### Outward shift of the neighbours and maximum shift of a host atom of point defects in crystals that contain titanium

Table of outward shift of the neighbours and maximum shift of a host atom for 10 point defects in crystals that contain titanium. The calculations were done in the unnamed plane-wave code with PBEsol.

| crystal | crystal structure | defect | mean outward shift of neighbours (Å) | max. shift of a host atom (Å) |
|---|---|---|---|---|
| Ti2AlN | Cmcm | Ti vacancy, −0.5% biaxial strain in the (10-10) plane, cell of 31 atoms | 0.1 | 0.08 |
| HfTi3CN3 | R3m | Ti vacancy (site 1 of 3), +4.5% biaxial strain in the (0001) plane, cell of 31 atoms | 0.1 | 0.12 |
| TiNbAl6 | C2/m | Al vacancy (next to 8 Al, 1 Nb and 3 Ti), cell of 23 atoms | 0.0 | 0.13 |
| Ti8Si7Ge | C2/m | Ti vacancy (site 3 of 3), cell of 31 atoms | -0.1 | 0.16 |
| SrTiO3 | P4/mmm | O vacancy (site 1 of 2), +1.5% biaxial strain in the (001) plane, cell of 29 atoms | 0.1 | 0.18 |
| HfTi2VO8 | Pm | Hf-on-Ti antisite (site 2 of 2), cell of 24 atoms | 0.1 | 0.19 |
| TiTaNbO6 | C2/m | Ta-on-Ti antisite, cell of 36 atoms | 0.0 | 0.24 |
| TiSi2O6 | C222 | Si-on-Ti antisite, cell of 36 atoms | -0.2 | 0.24 |
| Ti2SiGe | P2/m | Si-on-Ti antisite, +1.5% biaxial strain in the (001) plane, cell of 24 atoms | 0.0 | 0.34 |
| ZrTiSnSe6 | – | Se vacancy (next to 1 Sn and 2 Zr), sheet, cell of 26 atoms | 0.4 | 0.55 |

There is no obvious pattern linking outward shift of the neighbours to maximum shift of a host atom among these crystals. The maximum shift of a host atom runs from 0.08 Å for the Ti vacancy in Ti2AlN up to 0.55 Å for the Se vacancy in ZrTiSnSe6.